## Calculated transverse speed of sound, mean nearest-neighbour distance and elastic constant C13 of crystals of space group R3m

For 11 crystals of space group R3m, we worked out the transverse speed of sound, mean nearest-neighbour distance and elastic constant C13. The method was PET-OMat-S, and the program was UPET 0.3.1. The table shows the values.

| crystal | transverse speed of sound (km/s) | mean nearest-neighbour distance (Å) | C13 (GPa) |
|---|---|---|---|
| CoCuTeSe | 1.618 | 2.521 | 70.7 |
| AlCu2Ir | 1.789 | 2.501 | 113.4 |
| ZnTe | 1.934 | 2.677 | 20.5 |
| Ga2In2Sb3As | 2.074 | 2.665 | 22.0 |
| GeS | 2.356 | 2.548 | 29.0 |
| Ga4SbAs2P | 2.680 | 2.478 | 27.6 |
| Al2Co2Cu3 | 2.682 | 2.533 | 82.2 |
| Al4GaAs5 | 3.205 | 2.483 | 31.5 |
| AlCoNi2 | 3.229 | 2.458 | 86.7 |
| NaTiNCl | 3.389 | 2.347 | 26.2 |
| Ti4MoCN4 | 4.915 | 2.120 | 185.2 |

There is a trend in the table. Crystals with a higher transverse speed of sound tend to have a smaller mean nearest-neighbour distance. An exception is Ga2In2Sb3As. Its transverse speed of sound is higher than that of CoCuTeSe, at 2.074 km/s against 1.618 km/s. Its mean nearest-neighbour distance is larger, though, at 2.665 Å against 2.521 Å. The largest mean nearest-neighbour distance belongs to ZnTe, with 2.677 Å. The smallest mean nearest-neighbour distance belongs to Ti4MoCN4, with 2.120 Å.